Longitudinal speed of sound, elastic constant C11 and bulk modulus for a set of crystals that contain lanthanum

The longitudinal speed of sound, elastic constant C11 and bulk modulus were calculated for 8 crystals that contain lanthanum. The method is SevenNet-l3i5. The program is SevenNet 0.13.0.

```
crystal           structure  longitudinal speed of sound (km/s)  C11 (GPa)  bulk modulus (GPa)
LaAl2BiO6            P4/mmm                               6.853     306.06              205.28
La2TiZnO6             Fm-3m                               6.091     247.75              169.56
CaLaRu2O6             Fm-3m                               5.982     253.92              166.53
La2LuScO6             P-6m2                               5.727     204.37              129.80
LaN               rock salt                               5.264     162.40              126.86
LaFeS3     cubic perovskite                               5.225     167.90              105.60
La2HSeSF              P-6m2                               4.686     149.00               75.49
La3ZrO                Pm-3m                               3.601      94.06               62.30
```

Crystals with a higher elastic constant C11 mostly have a higher bulk modulus. Compare CaLaRu2O6 and La2TiZnO6. CaLaRu2O6 has a higher elastic constant C11, 253.92 GPa against 247.75 GPa. Yet its bulk modulus is lower, 166.53 GPa against 169.56 GPa.